# Calculated transverse speed of sound, mean nearest-neighbour distance and bulk modulus of crystals that contain hafnium

For each of 15 crystals that contain hafnium, the table gives the transverse speed of sound, mean nearest-neighbour distance and bulk modulus as calculated with SevenNet-0 in SevenNet.

```
crystal            transverse speed of sound (km/s)  mean nearest-neighbour distance (Å)  bulk modulus (GPa)
HfO2 (fluorite)                               3.143                               2.1975              238.76
Hf2TiC3 (Immm)                                3.801                               2.2596              254.18
HfTaSi2Ge2 (C2)                               2.369                               2.6636              146.52
ZrHf3Ti2N6 (C2/m)                             3.300                               2.1846              289.72
ZrHfNb2O8 (C222)                              2.174                               2.0509              153.50
ZrHfTiSiO8 (P2)                               2.964                               1.8947              182.14
Zr3HfS8 (I-42m)                               1.978                               2.5758              115.38
ZrHfTi6N8 (Amm2)                              4.287                               2.1441              273.31
HfTiN2 (Cm)                                   3.354                               2.1713              286.05
Hf4C3N (Pm-3m)                                3.342                               2.3106              257.46
HfSi3Ge2N8 (C2)                               3.723                               1.7772              160.15
RbKHfCl6 (F-43m)                              1.120                               2.7207                9.99
LaScHf2O7 (C2/c)                              2.077                               2.0208              105.22
HfWN (P3m1)                                   2.231                               2.2153              252.56
Zr4HfC2O3 (R-3m)                              2.317                               2.2848              198.31
```

Extremes of bulk modulus: maximum 289.72 GPa (ZrHf3Ti2N6), minimum 9.99 GPa (RbKHfCl6). A higher bulk modulus mostly goes with a higher transverse speed of sound in these crystals. A deviation: ZrHf3Ti2N6 has bulk modulus 289.72 GPa and transverse speed of sound 3.300 km/s, while Hf2TiC3 has bulk modulus 254.18 GPa and transverse speed of sound 3.801 km/s. Although the bulk modulus of ZrHf3Ti2N6 is higher, its transverse speed of sound is lower. The 6 crystals that contain nitrogen have a mean bulk modulus of 253.21 GPa, the remaining ones 156.00 GPa. Hf2TiC3 and HfWN have almost the same bulk modulus (254.18 GPa and 252.56 GPa) but clearly different transverse speed of sound (3.801 km/s and 2.231 km/s).